## Calculated effective hole mass, mean nearest-neighbour distance and energy above the bulk for sheets that contain sulfur

Each of the 14 sheets that contain sulfur in this table has its effective hole mass, mean nearest-neighbour distance and energy above the bulk given, calculated with PBE+D3(BJ) in VASP.

```
crystal             form  hole mass (mₑ)  mean nearest-neighbour distance (Å)  energy above the bulk (J/m²)
Sb6Te6Se2S  single layer            0.31                                2.911                         0.460
YInSe2S     single layer            0.42                                2.704                         0.342
Sn4SeS7     single layer            0.44                                2.591                         0.324
Zr3Se2S4    single layer            0.22                                2.580                         0.409
ZrHf2Se2S4  single layer            0.22                                2.568                         0.400
Hf3SeS5         2 layers            0.23                                2.551                         0.413
HfPt3Se5S3  single layer            0.30                                2.466                         0.500
W3Se2S4     single layer            0.45                                2.437                         0.570
WMoSeS3     single layer            0.52                                2.423                         0.549
W3MoS8          2 layers            0.91                                2.406                         0.574
W2MoS6          2 layers            1.06                                2.404                         0.571
HfS3            2 layers            0.48                                2.333                         0.419
MgAl2S4         2 layers            0.67                                2.259                         0.287
SiS2        single layer            0.62                                2.154                         0.306
```

Crystals with a larger effective hole mass mostly have a smaller mean nearest-neighbour distance. Sb6Te6Se2S and ZrHf2Se2S4 go against this. Sb6Te6Se2S has the larger effective hole mass, 0.31 mₑ to 0.22 mₑ, while its mean nearest-neighbour distance of 2.911 Å is larger than the 2.568 Å of ZrHf2Se2S4. If we group by whether the crystals contain molybdenum, the 3 that do average 0.83 mₑ in effective hole mass, and the others 0.40 mₑ.